**Crystals of space group Pmmn: mean nearest-neighbour distance, formation energy and density**

Below are PBEsol results for 9 crystals of space group Pmmn. The calculations were run in VASP 6.6.1 and give the mean nearest-neighbour distance, formation energy and density of each crystal.

| crystal | mean nearest-neighbour distance (Å) | formation energy (eV/atom) | density (g/cm³) |
|---|---|---|---|
| TiV | 2.57 | 0.153 | 5.578 |
| TiNb | 2.70 | 0.102 | 6.796 |
| Ag2AuSn | 2.90 | -0.091 | 12.084 |
| V2O5 | 1.70 | -2.344 | 3.454 |
| Ta3AgO8 | 1.91 | -2.506 | 7.737 |
| TiTa | 2.74 | 0.113 | 10.992 |
| Ag2GeO3 | 1.91 | -0.829 | 6.909 |
| HfTi3Si4 | 2.60 | -0.590 | 5.986 |
| NiPd2Sn | 2.70 | -0.393 | 11.037 |

Sorting by density roughly sorts the crystals by mean nearest-neighbour distance as well. Where the density is higher, the mean nearest-neighbour distance is usually larger. Compare Ta3AgO8 with HfTi3Si4. The density is 7.737 g/cm³ for Ta3AgO8 and 5.986 g/cm³ for HfTi3Si4. The mean nearest-neighbour distance, however, is 1.91 Å for Ta3AgO8 and 2.60 Å for HfTi3Si4, so that of Ta3AgO8 is smaller. TiNb and Ag2GeO3 are almost equal in density. They are far apart in mean nearest-neighbour distance: 2.70 Å against 1.91 Å. Their values of density are 6.796 g/cm³ and 6.909 g/cm³. Of all crystals listed, Ag2AuSn has the largest mean nearest-neighbour distance (2.90 Å). V2O5 has the smallest mean nearest-neighbour distance (1.70 Å). The series TiV 2.57 Å, TiNb 2.70 Å, TiTa 2.74 Å differs only in one element, taken from successive rows of one group. Each step down the group raises the mean nearest-neighbour distance.